# Volume per atom and density of crystals that contain oxygen

Using SevenNet with SevenNet-l3i5, we computed the volume per atom and density of 13 crystals that contain oxygen. The table gives the values. Unlike the other columns, the mean atomic mass followed directly from the formula.

```
crystal	structure	volume per atom (Å³)	mean atomic mass (u)	density (g/cm³)
TiSi3O8	P2/m	8.7	22	4.14
ZrGe3O8	Cmmm	10.2	36	5.91
CdSiO3	C2/m	11.0	38	5.67
MgZn5O6	P-4m2	12.4	37	5.01
Sc2GaInO6	P-6m2	12.4	37	4.97
Na3TaSb2O9	P-3m1	12.5	42	5.66
LaAlPbO4	I4mm	13.3	62	7.77
ScInCu2O4	P-3m1	13.6	44	5.35
CaZn3O4	R3m	13.6	38	4.57
MgZn2Cd3O6	Cm	14.5	49	5.60
LuYBi2O6	P3m1	14.6	78	8.87
Ba4ZrHfPb2O12	I4/mmm	15.8	71	7.50
Zn3CdS3O	Amm2	20.3	53	4.30
```

On the whole, the mean atomic mass tended to be higher where the volume per atom was larger. MgZn2Cd3O6 and LaAlPbO4 went against the tendency. The volume per atom was larger for MgZn2Cd3O6 (14.5 Å³) than for LaAlPbO4 (13.3 Å³), while the mean atomic mass of MgZn2Cd3O6 (49 u) was lower than that of LaAlPbO4 (62 u).